## Table of band gaps, crystals of space group Imm2 that contain oxygen

Calculated values of band gaps follow for 6 crystals of space group Imm2 that contain oxygen. Method: LDA (VWN). Program: FLEUR MaX-R8.1. The crystal structures were relaxed beforehand with PBE. The calculations do not give the mean atomic mass. The formula fixes it.

| crystal | band gap (eV) | mean atomic mass (u) |
|---|---|---|
| LaScAl2O6 | 3.614 | 33.38 |
| TiSnPb2O6 | 2.425 | 67.70 |
| LaYAl2O6 | 4.077 | 37.78 |
| ZrTiPb2O6 | 2.383 | 64.95 |
| LaLuAl2O6 | 4.289 | 46.38 |
| HfTiPb2O6 | 2.366 | 73.68 |

LaLuAl2O6 has the largest band gap in the table, at 4.289 eV. HfTiPb2O6 has the smallest, at 2.366 eV. In most cases, a higher mean atomic mass goes with a smaller band gap. An exception: LaLuAl2O6 has a higher mean atomic mass than LaScAl2O6 (46.38 u, 33.38 u), but a larger band gap (4.289 eV, 3.614 eV). For crystals that contain lead (3 of them), the average band gap is 2.391 eV. For the others it is 3.993 eV.

LDA (VWN) usually gives band gaps below the measured values.